Listed here are 10 films that contain phosphorus together with their electron affinity and band gap, each obtained from a PBE calculation in GPAW. The geometries are taken from an earlier relaxation carried out with r2SCAN.

```
crystal         crystal structure                   film  electron affinity (eV)  band gap (eV)
Mg2PCl(11-20)               P-6m2                  6.7 Å                   3.251            1.6
Cd2PI(11-20)                 P3m1                  4.3 Å                   3.252            2.3
AlGa3P2N2(010)                 Cm                  8.8 Å                   3.922            1.4
Ga3Sb2P(010)                 Imm2                 18.7 Å                   4.025            0.3
InP(11-20)               wurtzite                  6.3 Å                   4.074            1.4
AlGaIn2P4(010)                 Cm                 10.1 Å                   4.129            1.2
In2SbP(11-20)                P3m1                  6.7 Å                   4.159            0.7
Al2SbP(110)                     –  9 Å, P at the surface                   4.295            0.8
ZnSiP2(110)                 I-42d                  7.6 Å                   4.572            1.0
GaP(110)              zinc blende                  5.8 Å                   4.898            0.5
```

At 2.3 eV, the band gap of Cd2PI(11-20) is the largest listed, whereas that of Ga3Sb2P(010), at 0.3 eV, is the smallest. Crystals with a larger electron affinity tend to have a smaller band gap, though the trend is not strict. Among the crystals that break the pattern are ZnSiP2(110) and Ga3Sb2P(010), where a larger electron affinity for ZnSiP2(110) (4.572 eV against 4.025 eV) goes with a larger band gap (1.0 eV against 0.3 eV). A mean band gap of 0.6 eV is found for the 3 crystals that contain antimony, compared with 1.3 eV for all other entries. A near match in electron affinity (4.025 eV for Ga3Sb2P(010), 4.074 eV for InP(11-20)) does not carry over to the band gap, which is 0.3 eV for Ga3Sb2P(010) and 1.4 eV for InP(11-20).